**Selenium vacancies: defect formation energy and gap between filled and empty levels**

Below are 10 selenium vacancies with their defect formation energy and gap between filled and empty levels. The values come from r2SCAN+rVV10 calculations run in VASP.

```
crystal      crystal structure                                       defect  defect formation energy (eV)  gap between filled and empty levels (eV)
W2Mo2Te5Se3               P3m1   Se vacancy (site 3 of 3), cell of 35 atoms                          3.70                                     0.397
WMoTeSe3                  P3m1   Se vacancy (site 1 of 3), cell of 23 atoms                          3.45                                     0.066
Mo2TeSe3                  P3m1   Se vacancy (site 1 of 3), cell of 23 atoms                          3.44                                     0.103
W4Se7S                      Pm   Se vacancy (site 3 of 7), cell of 23 atoms                          3.16                                     0.498
WSeS                    P6_3mc                 Se vacancy, cell of 23 atoms                          3.03                                     0.489
Ge2Sn2Se3S                  Pm   Se vacancy (site 3 of 6), cell of 31 atoms                          2.60                                     0.270
Ge4TeSe2S                   Pm   Se vacancy (site 2 of 2), cell of 31 atoms                          2.57                                     0.436
GeSnTeSe                    Pm  Se vacancy (next to 3 Ge), cell of 31 atoms                          2.32                                     0.480
PtSn2Se3S3                  Cm   Se vacancy (site 1 of 3), cell of 35 atoms                          1.91                                     0.626
Ge7SnSe7S                   Pm   Se vacancy (site 4 of 7), cell of 31 atoms                          1.64                                     0.800
```

The Se vacancy in Ge7SnSe7S has the largest gap between filled and empty levels in the table, 0.800 eV. The smallest gap between filled and empty levels belongs to the Se vacancy in WMoTeSe3, at 0.066 eV. In most pairs of crystals, the one with the higher defect formation energy has the smaller gap between filled and empty levels.

Compare the Se vacancy in W4Se7S with the Se vacancy in Ge4TeSe2S. With 3.16 eV against 2.57 eV, the Se vacancy in W4Se7S has the higher defect formation energy. Its gap between filled and empty levels, however, is larger, at 0.498 eV against 0.436 eV. The mean gap between filled and empty levels is 0.189 eV for the 3 crystals that contain molybdenum and 0.514 eV for all others.

Defect energies are for neutral defects, with atoms exchanged with the pure elements.